Each row gives the maximum atomic spin moment and mean nearest-neighbour distance of one of 7 crystals of space group C2/m that contain oxygen, as calculated with HSE06 in the unnamed plane-wave code.

```
crystal,max. spin moment of an atom (μB),mean nearest-neighbour distance (Å)
Mg2VO3,2.348,2.090
Sr4MnCuO6,3.290,2.075
GdGaO3,6.914,2.015
BaSrCo4O6,0.930,1.992
GdGa3O6,6.925,1.897
AlNi2Cu3O6,0.934,1.850
Co2As2O7,2.734,1.754
```

Mean nearest-neighbour distance ranges from 1.754 Å for Co2As2O7 to 2.090 Å for Mg2VO3. Sorting by maximum atomic spin moment gives no recognisable order in mean nearest-neighbour distance.